Effective electron mass and mean nearest-neighbour distance of crystals of space group R-3m

We use CP2K with PBE to calculate the effective electron mass and mean nearest-neighbour distance of 11 crystals of space group R-3m. The table shows the results.

| crystal | electron mass (mₑ) | mean nearest-neighbour distance (Å) |
|---|---|---|
| YTlS2 | 1.082 | 2.88 |
| SrMgS2 | 0.431 | 2.77 |
| LiGaS2 | 0.443 | 2.53 |
| PtPbCl6 | 0.666 | 2.43 |
| ScInN2 | 0.412 | 2.29 |
| Sc4GaN5 | 0.319 | 2.23 |
| NaScO2 | 1.219 | 2.23 |
| Zr3HfO8 | 0.897 | 2.20 |
| Sc3Al2N5 | 0.339 | 2.15 |
| Zr5SiN8 | 0.346 | 2.06 |
| MgCN2 | 0.928 | 1.49 |

In this table, the effective electron mass and the mean nearest-neighbour distance show no clear relation.